# Calculated ionisation energy, electron affinity and band gap of films with (001) faces

For 15 films with (001) faces I computed the ionisation energy, electron affinity and band gap with PBE0@PBE in GPAW 26.7.0. The table gives the results. The geometries used here had been relaxed with PBEsol in advance.

| crystal | crystal structure | film | ionisation energy (eV) | electron affinity (eV) | band gap (eV) |
|---|---|---|---|---|---|
| CaF2(001) | Pnma | 3.5 Å | 11.28 | 0.98 | 10.3 |
| SrF2(001) | Pnma | 11.1 Å | 9.44 | 0.62 | 8.8 |
| Li2CO3(001) | C2/c | 5.6 Å | 7.89 | 0.45 | 7.4 |
| SiO2(001) | P4_32_12 | 9.1 Å | 9.66 | 3.78 | 5.9 |
| MgWO4(001) | P2/c | 9.9 Å | 8.78 | 3.05 | 5.7 |
| SiGeO4(001) | P2_1/c | 9.3 Å | 8.93 | 3.66 | 5.3 |
| AlN(001) | – | 10 Å, Al at the surface | 5.99 | 0.88 | 5.1 |
| Si5S2O8(001) | – | 9 Å, S at the surface | 8.30 | 3.34 | 5.0 |
| GeO2(001) | P4_12_12 | 9.0 Å | 9.88 | 5.08 | 4.8 |
| Al4GeO8(001) | C2/m | 15.1 Å | 8.35 | 3.72 | 4.6 |
| MgZnO2(001) | I4_1/amd | 10.6 Å | 6.27 | 2.39 | 3.9 |
| AgCl(001) | – | 11 Å, Ag at the surface | 6.97 | 3.64 | 3.3 |
| CsBSe3(001) | P2_1/c | 11.8 Å | 5.65 | 2.33 | 3.3 |
| ZnO(001) | rock salt | 6.4 Å | 6.87 | 3.64 | 3.2 |
| SiGe(001) | C2/m | 13.4 Å, H-capped | 5.40 | 3.14 | 2.3 |

Most crystals with a larger band gap also have a higher ionisation energy. One exception is Li2CO3(001): its band gap is larger than that of GeO2(001) (7.4 eV against 4.8 eV), yet its ionisation energy is lower (7.89 eV against 9.88 eV). CaF2(001) has the largest band gap in the table (10.3 eV), and SiGe(001) has the smallest band gap (2.3 eV).